The table below gives the ionisation energy, electron affinity and band gap for 9 films that contain oxygen. All numbers come from PBE calculations run in GPAW. The structures used here come from an earlier relaxation with PBEsol.

| crystal | crystal structure | film | ionisation energy (eV) | electron affinity (eV) | band gap (eV) |
|---|---|---|---|---|---|
| ZnO(001) | rock salt | 10.7 Å | 5.1 | 4.3 | 0.820 |
| CaSb2O6(11-20) | P-31m | 7.9 Å | 7.0 | 5.4 | 1.636 |
| GaInO3(100) | C2/m | 19.1 Å | 6.7 | 5.0 | 1.697 |
| SiGeO4(010) | Cmmm | 15.3 Å | 7.7 | 5.3 | 2.316 |
| Hf2In2O7(010) | C2/m | 9.0 Å | 7.1 | 4.3 | 2.776 |
| ZrO2(001) | – | 8 Å, Zr at the surface | 5.2 | 2.3 | 2.816 |
| ZrTiO4(010) | Pc | 14.9 Å | 7.2 | 4.3 | 2.921 |
| ZrHfO4(100) | P2_1 | 15.1 Å | 7.3 | 3.9 | 3.386 |
| CO2(001) | P4_12_12 | 5.6 Å | 8.6 | 3.2 | 5.388 |

The highest ionisation energy in the table belongs to CO2(001) (8.6 eV). The lowest ionisation energy belongs to ZnO(001) (5.1 eV). In most cases, a larger band gap goes with a higher ionisation energy.

The trend does not hold for ZrO2(001) and CaSb2O6(11-20). ZrO2(001) has a band gap of 2.816 eV, while CaSb2O6(11-20) has 1.636 eV. However, ZrO2(001) has an ionisation energy of 5.2 eV, which is lower than the 7.0 eV of CaSb2O6(11-20). Likewise, ZrTiO4(010) and SiGeO4(010) go against the tendency. The band gap is larger for ZrTiO4(010) (2.921 eV) than for SiGeO4(010) (2.316 eV). The ionisation energy of ZrTiO4(010) (7.2 eV) is nevertheless lower than that of SiGeO4(010) (7.7 eV). The band gap of Hf2In2O7(010) (2.776 eV) is almost equal to that of ZrO2(001) (2.816 eV). Yet the ionisation energy differs clearly, with 7.1 eV for Hf2In2O7(010) and 5.2 eV for ZrO2(001).